Lattice parameter a and Fermi velocity for a set of crystals of space group R-3m

Below are 11 crystals of space group R-3m with their lattice parameter a and Fermi velocity, all calculated with rev-vdW-DF2 using VASP 6.6.1.

```
crystal   a (Å)  mean Fermi velocity (×10⁵ m/s)
GePb     3.4747                             9.7
NiTe     3.8158                             5.9
Sc2GeTe  3.9940                             5.7
CuS2     3.4005                             5.4
Sc2GeSe  3.8527                             5.1
Sc2GeS   3.7478                             4.3
GeSe2    3.6103                             3.5
PdBr2    3.8078                             2.3
CuCl2    3.4946                             1.5
LaCl     4.0105                             1.1
ScCl     3.4726                             0.9
```

The Fermi velocity ranges from 0.9 ×10⁵ m/s for ScCl to 9.7 ×10⁵ m/s for GePb. Sorting by lattice parameter a does not sort the crystals by Fermi velocity in any clear way. The Fermi velocity grows at every step along Sc2GeS 4.3 ×10⁵ m/s, Sc2GeSe 5.1 ×10⁵ m/s, Sc2GeTe 5.7 ×10⁵ m/s, where one element moves down its group.